Crystals of space group I-4 compared by band gaps

For 10 crystals of space group I-4, the following table gives the band gaps as calculated with AM05 in Quantum ESPRESSO. The structures used here come from an earlier relaxation with r2SCAN. Keep in mind that the mean atomic mass column is taken from the formula, not from the calculations.

```
crystal     band gap (eV)  mean atomic mass (u)
ZrHfGe2O8            4.05                 45.25
Hf2NbGaO8            3.09                 53.97
HfGe2SnO8            2.43                 47.54
Sc2CdTe4             1.40                101.82
MgCdSi2As4           1.12                 61.57
Si9C                 0.66                 26.48
In2HgTe4             0.57                134.38
Tl2HgTe4             0.00                159.96
Ni3P                 0.00                 51.76
ZrHfNbVO8            0.00                 45.13
```

For these crystals, the band gap and the mean atomic mass appear to vary independently of each other. On average, the band gap is 2.39 eV for the 4 crystals that contain hafnium and 0.62 eV for the rest.

Band gaps calculated with AM05 are usually smaller than measured ones.